We calculated the volume per atom, basal-plane lattice thermal conductivity at 300 K and density of 10 crystals of space group P3m1 that contain arsenic with PET-OMat-S+D3(BJ) in UPET, and the table summarizes the results.

| crystal | volume per atom (Å³) | basal-plane lattice thermal conductivity at 300 K (W/(m K)) | density (g/cm³) |
|---|---|---|---|
| Al2AsP | 21.46 | 53 | 3.092 |
| Al3As2P | 21.89 | 55 | 3.309 |
| Al5GaAs6 | 22.81 | 45 | 3.969 |
| Al2BAs3 | 19.77 | 34 | 4.053 |
| Al2GaAs3 | 22.82 | 42 | 4.225 |
| Al2InAs3 | 24.58 | 23 | 4.431 |
| GaAlAs2 | 22.84 | 38 | 4.480 |
| Al2Ga4Sb3As3 | 25.75 | 19 | 4.959 |
| Ga5InAs6 | 23.87 | 16 | 5.293 |
| Ga4In2Sb3As3 | 27.73 | 13 | 5.482 |

- Crystals with a higher basal-plane lattice thermal conductivity at 300 K mostly have a lower density, though this is a tendency and not a strict rule.
- The trend does not hold for Al3As2P and Al2AsP. The basal-plane lattice thermal conductivity at 300 K is 55 W/(m K) for Al3As2P and 53 W/(m K) for Al2AsP, while the density is 3.309 g/cm³ and 3.092 g/cm³ respectively, so the density of Al3As2P is higher.
- The basal-plane lattice thermal conductivity at 300 K ranges from 13 W/(m K) for Ga4In2Sb3As3 to 55 W/(m K) for Al3As2P.